The table lists the density, mean nearest-neighbour distance, band gap and formation energy of 8 crystals that contain mercury, calculated with r2SCAN+rVV10 in VASP 6.6.1.

```
crystal                density (g/cm³)  mean nearest-neighbour distance (Å)  band gap (eV)  formation energy (eV/atom)
HgTe (rock salt)                   9.8                               3.0307          0.000                      -0.058
Hg2WO4 (C2/c)                      9.6                               1.9357          1.914                      -1.509
Hg4SnTeS4 (R3m)                    8.6                               2.7562          0.000                      -0.177
Hg2MoO4 (C2/c)                     8.3                               1.9129          1.837                      -1.424
LiHgAs (half-Heusler)              7.5                               2.7238          0.000                      -0.374
HgPbSe2 (P-4m2)                    6.9                               2.7519          0.327                      -0.257
Hg3Bi2S2Cl8 (C2/m)                 5.7                               2.5905          3.374                      -0.929
Ga2HgS4 (I-4)                      5.0                               2.3207          2.066                      -0.724
```

The band gap broadly decreases as the formation energy increases across the table. The trend does not hold for Hg3Bi2S2Cl8 relative to Hg2WO4. The formation energy is higher for Hg3Bi2S2Cl8 (-0.929 eV/atom) than for Hg2WO4 (-1.509 eV/atom), while the band gap is larger for Hg3Bi2S2Cl8 (3.374 eV) than for Hg2WO4 (1.914 eV). Ga2HgS4 and Hg2MoO4 also break the trend: the formation energy of Ga2HgS4 is higher, at -0.724 eV/atom compared with -1.424 eV/atom, yet its band gap is larger, at 2.066 eV compared with 1.837 eV.